Calculated surface energy and mean nearest-neighbour distance for films with (10-10) faces

Below you'll find 10 films with (10-10) faces with their surface energy and mean nearest-neighbour distance. These are calculated values. The method was SevenNet-l3i5, run in SevenNet 0.13.0.

\begin{tabular}{lrrrr}
\hline
crystal & crystal structure & film & surface energy (J/m²) & mean nearest-neighbour distance (Å) \\
\hline
InSb(10-10) & wurtzite & 4.1 Å & 0.258 & 2.867 \\
MgTe(10-10) & NiAs type & 14.5 Å & 0.291 & 2.949 \\
MgZnSe2(10-10) & P6\_3mc & 3.5 Å & 0.311 & 2.437 \\
GaAs(10-10) & wurtzite & 3.5 Å & 0.391 & 2.401 \\
Zr3Te2S(10-10) & R32 & 9.2 Å & 0.669 & 2.734 \\
Pt2Ge(10-10) & P-62m & 17.8 Å & 0.977 & 2.519 \\
Al6SeC3S2(10-10) & P31m & 5.2 Å & 1.014 & 1.990 \\
HfW5N6(10-10) & P-31m & 8.6 Å & 2.035 & 2.114 \\
Ru(10-10) & hcp & 9.3 Å & 2.830 & 2.663 \\
Cr2C(10-10) & P-3m1 & 4.9 Å & 3.076 & 1.948 \\
\hline
\end{tabular}

The mean nearest-neighbour distance of MgTe(10-10) is the largest here, 2.949 Å. The mean nearest-neighbour distance of Cr2C(10-10) is the smallest, 1.948 Å. Surface energy and mean nearest-neighbour distance mostly move in opposite directions. Where the surface energy is higher, the mean nearest-neighbour distance is usually smaller. Ru(10-10) and GaAs(10-10) go against this. Ru(10-10) has the higher surface energy, 2.830 J/m² against 0.391 J/m². Yet its mean nearest-neighbour distance is larger, 2.663 Å against 2.401 Å. Likewise, Zr3Te2S(10-10) and MgZnSe2(10-10) do not follow it. For surface energy, Zr3Te2S(10-10) comes out at 0.669 J/m² and MgZnSe2(10-10) at 0.311 J/m², so Zr3Te2S(10-10) has the higher surface energy. For mean nearest-neighbour distance, Zr3Te2S(10-10) gives 2.734 Å and MgZnSe2(10-10) gives 2.437 Å, so the mean nearest-neighbour distance of Zr3Te2S(10-10) is larger.